## The longitudinal speed of sound and lattice parameter a of crystals with the half-Heusler structure

Listed below are 9 crystals with the half-Heusler structure with their longitudinal speed of sound and lattice parameter a, each worked out in GPAW 26.7.0 with PBEsol.

| crystal | longitudinal speed of sound (km/s) | a (Å) |
|---|---|---|
| LiInSi | 5.191 | 6.196 |
| ZrCoAs | 6.088 | 5.769 |
| NbFeSb | 5.856 | 5.887 |
| VFeSb | 5.756 | 5.727 |
| VFeBi | 4.402 | 5.865 |
| TiFeTe | 5.896 | 5.809 |
| ScNiSb | 5.600 | 6.027 |
| NbFeAs | 6.458 | 5.640 |
| NbFeBi | 4.766 | 6.009 |

The longitudinal speed of sound ranges from 4.402 km/s for VFeBi up to 6.458 km/s for NbFeAs. As a rule of thumb, the lattice parameter a tends to be smaller where the longitudinal speed of sound is higher. There are exceptions.

ScNiSb goes against this: its longitudinal speed of sound is higher than that of VFeBi (5.600 km/s against 4.402 km/s), yet its lattice parameter a is larger (6.027 Å against 5.865 Å). TiFeTe is a further exception. Its longitudinal speed of sound is higher than that of VFeSb (5.896 km/s against 5.756 km/s), yet its lattice parameter a is larger than that of VFeSb (5.809 Å against 5.727 Å). With only one element changing down its group, the longitudinal speed of sound drops steadily: NbFeAs 6.458 km/s, NbFeSb 5.856 km/s, NbFeBi 4.766 km/s.